# Crystals that contain phosphorus compared by effective hole mass and band gap

We calculate the effective hole mass and band gap of 16 crystals that contain phosphorus. We use WC and run the calculations in SIESTA. The table below shows the results. Before these calculations we relax all structures with PBE. We list the mean atomic mass for comparison. It comes from the formula, not from the calculations.

```
crystal       structure  hole mass (mₑ)  band gap (eV)  mean atomic mass (u)
AlIn5P6           P-4m2           0.146            0.8                 65.58
Al2In3As2P3         R3m           0.152            0.5                 64.12
AlGa5As2P4         P3m1           0.168            0.5                 54.11
Ga6AsP5              Cm           0.172            0.7                 54.01
Al2Ga2InAsP4         Cm           0.221            1.5                 50.70
AlGaInP3             Cm           0.231            1.5                 50.74
Al6InAs6P          Imm2           0.243            1.2                 54.09
Al6GaAs6P          Imm2           0.245            1.3                 50.87
Al3In3AsP5         Pmm2           0.252            1.3                 54.60
Al2Ga2InP5           Cm           0.257            1.5                 46.31
Al3Ga3AsP5         Pmm2           0.261            1.3                 43.33
Al6BAs6P           Imm2           0.261            1.0                 46.66
Al3B3AsP5          Pmm2           0.309            0.6                 28.60
GaBP2              P3m1           0.324            0.3                 35.62
Ga6PN5             P31m           0.355            1.1                 43.28
Bi4PClO4           C2/m           0.482            0.3                 96.63
```

In this table the mean atomic mass and the band gap show no clear relation. The mean band gap is 1.1 eV for the 12 crystals that contain aluminium and 0.6 eV for all others. AlGa5As2P4 and Al6InAs6P have nearly the same mean atomic mass, 54.11 u and 54.09 u. Their band gap differs clearly: 0.5 eV against 1.2 eV.